Table of electron–phonon coupling constant and basal-plane phonon-limited resistivity at 300 K for crystals that contain molybdenum

For 8 crystals that contain molybdenum, the electron–phonon coupling constant and basal-plane phonon-limited resistivity at 300 K were calculated with PBEsol using the unnamed code. The values are given below.

| crystal | structure | electron–phonon coupling λ | basal-plane phonon-limited resistivity at 300 K (μΩ cm) |
|---|---|---|---|
| Nb2MoCN2 | P-6m2 | 0.26 | 22 |
| NbMo2 | I4/mmm | 0.28 | 5 |
| Nb2Mo3 | R-3m | 0.29 | 5 |
| Al2WMo5 | P-4m2 | 0.31 | 20 |
| Ir3Mo | P6_3/mmc | 0.36 | 14 |
| TiMoC | I-4m2 | 0.38 | 43 |
| Cu2Mo | P6/mmm | 0.56 | 26 |
| WMoN | R3m | 0.65 | 28 |

Of all entries, WMoN has the largest electron–phonon coupling constant, at 0.65, while Nb2MoCN2 has the smallest electron–phonon coupling constant, at 0.26. A higher basal-plane phonon-limited resistivity at 300 K mostly goes together with a larger electron–phonon coupling constant in this table. An exception is found for Nb2MoCN2 and Nb2Mo3: Nb2MoCN2 has the higher basal-plane phonon-limited resistivity at 300 K of the two (22 μΩ cm against 5 μΩ cm), yet its electron–phonon coupling constant is smaller (0.26 against 0.29). A mean electron–phonon coupling constant of 0.28 is obtained for the 3 crystals that contain niobium, compared with 0.45 for the others.